For 9 crystals of space group R3 that contain oxygen, the minimum direct gap and effective electron mass were calculated with PBEsol using SIESTA, and the results are collected in the following table. The crystal structures used here had been relaxed beforehand with r2SCAN. The column for the mean atomic mass requires no calculation, as its values are determined by the chemical formula alone.

| crystal | minimum direct gap (eV) | electron mass (mₑ) | mean atomic mass (u) |
|---|---|---|---|
| Sc2GaInO6 | 3.212 | 0.42 | 37.04 |
| LaYAl2O6 | 4.082 | 0.64 | 37.78 |
| Sc3GaO6 | 4.303 | 1.74 | 30.06 |
| LuYAl2O6 | 4.163 | 0.45 | 41.38 |
| Li2TaBiO6 | 1.750 | 0.80 | 49.98 |
| Lu3GaO6 | 3.723 | 0.35 | 69.06 |
| GaIn3O6 | 1.381 | 0.16 | 51.02 |
| Zn2GeSnO6 | 1.991 | 0.20 | 41.81 |
| AlIn3O6 | 1.791 | 0.20 | 46.74 |

Of the crystals listed, Sc3GaO6 has the largest minimum direct gap (4.303 eV), while the smallest minimum direct gap belongs to GaIn3O6 (1.381 eV). On the whole, the mean atomic mass runs against the minimum direct gap, with crystals of larger minimum direct gap mostly showing a lower mean atomic mass. Comparing Lu3GaO6 with AlIn3O6 shows a departure from the tendency: Lu3GaO6 has the larger minimum direct gap (3.723 eV versus 1.791 eV) but the higher mean atomic mass (69.06 u versus 46.74 u). The 3 crystals that contain indium have a mean minimum direct gap of 2.128 eV, while the mean for the remaining crystals is 3.335 eV.